## Computed defect formation energy and maximum shift of a host atom for cobalt vacancies

Calculations with MACE-MPA-0 in MACE were carried out for 8 cobalt vacancies. The resulting defect formation energy and maximum shift of a host atom are summarized in the table.

| crystal | crystal structure | defect | defect formation energy (eV) | max. shift of a host atom (Å) |
|---|---|---|---|---|
| CoPd3 | Cu3Au type | Co vacancy, cell of 31 atoms | 0.74 | 0.00 |
| Al2CoNi | Imm2 | Co vacancy (site 1 of 3), cell of 23 atoms | 0.96 | 0.06 |
| Fe2Co2NiPt | P4mm | Co vacancy (13-fold site), cell of 23 atoms | 1.17 | 0.08 |
| Al5Co4Pt | P4/mmm | Co vacancy (site 2 of 2), cell of 39 atoms | 1.28 | 0.04 |
| Al10Co3PtRh | Pm | Co vacancy (next to 8 Al, 1 Co and 1 Rh), cell of 29 atoms | 1.72 | 0.09 |
| CaCo2As2 | I4/mmm | Co vacancy, cell of 24 atoms | 0.22 | 0.17 |
| Co3NiSi8 | Cmmm | Co vacancy (site 2 of 2), cell of 23 atoms | 2.86 | 0.06 |
| Co3Ir | P-6m2 | Co vacancy (next to 9 Co and 3 Ir), cell of 35 atoms | 1.72 | 0.05 |

No clear relation between defect formation energy and maximum shift of a host atom is apparent in this table. The maximum shift of a host atom is largest for the Co vacancy in CaCo2As2 (0.17 Å) and smallest for the Co vacancy in CoPd3 (0.00 Å).

Neutral defects are assumed throughout, and atoms added or removed are taken from or given to the pure elements.